Here are 9 crystals that contain silver with their density and density of states near the Fermi level. Every value was computed with PBE, and the runs were done in Quantum ESPRESSO.

| crystal | structure | density (g/cm³) | DOS within 0.2 eV of the Fermi level (states/eV per atom) |
|---|---|---|---|
| Al4AgPd | P4/mmm | 4.81 | 0.328 |
| AgSe | zinc blende | 5.86 | 0.940 |
| MgAg | CsCl type | 5.93 | 0.288 |
| La2ZnAgSb4 | P-4m2 | 7.30 | 0.206 |
| MgInAg2 | Heusler | 7.61 | 0.216 |
| GaCu3Ag3Sb | R3m | 8.77 | 0.261 |
| GaNiCuAg | F-43m | 9.05 | 0.442 |
| InAg2Au | Heusler | 11.53 | 0.280 |
| AgPtRh3 | R3m | 13.49 | 1.536 |

At the top of the range, the density of AgPtRh3 is highest, at 13.49 g/cm³. At the bottom sits Al4AgPd, with 4.81 g/cm³. Across this set, knowing the density of states near the Fermi level of a crystal says little about its density.